I run SevenNet-0 calculations in SevenNet for 13 crystals of four elements, and the table shows the resulting estimated Vickers hardness and mean nearest-neighbour distance. I include the mean atomic mass for comparison, but it comes straight from the formula, not from the calculations.

```
crystal             estimated Vickers hardness (GPa)  mean atomic mass (u)  mean nearest-neighbour distance (Å)
Al3InBP5 (Cm)                                    5.0                    36                               2.2486
AlGaIn3P5 (C222_1)                               4.3                    60                               2.4808
AlGaInN3 (Cm)                                   12.3                    42                               1.9714
Al3GaIn6P10 (C2)                                 4.4                    57                               2.4811
AlGa5Sb5P (Cm)                                   2.7                    85                               2.5860
AlIn3Sb2P2 (Cm)                                  2.5                    85                               2.5807
AlGaInP3 (Cm)                                    4.7                    51                               2.4099
GaIn3As2P2 (Fmm2)                                3.5                    78                               2.4997
Al6Ga2SbP7 (Cm)                                  4.8                    40                               2.3871
AlGaInSb3 (Cm)                                   2.1                    96                               2.7250
AlGaInAs3 (Cm)                                   3.5                    73                               2.5125
Al6SbAs2P3 (C2)                                  5.1                    44                               2.4232
Si6GeSnC6 (R3m)                                 10.0                    31                               1.9450
```

AlGaInN3 has the highest estimated Vickers hardness in the table, 12.3 GPa, and AlGaInSb3 the lowest, 2.1 GPa. On the whole, the mean nearest-neighbour distance falls as the estimated Vickers hardness rises: where the estimated Vickers hardness is higher, the mean nearest-neighbour distance tends to be smaller.

Against this tendency, Al6SbAs2P3 has a higher estimated Vickers hardness than Al6Ga2SbP7 (5.1 GPa against 4.8 GPa) and yet a larger mean nearest-neighbour distance (2.4232 Å against 2.3871 Å). The crystals that contain phosphorus (9 of them) have a mean estimated Vickers hardness of 4.1 GPa, the others one of 7.0 GPa.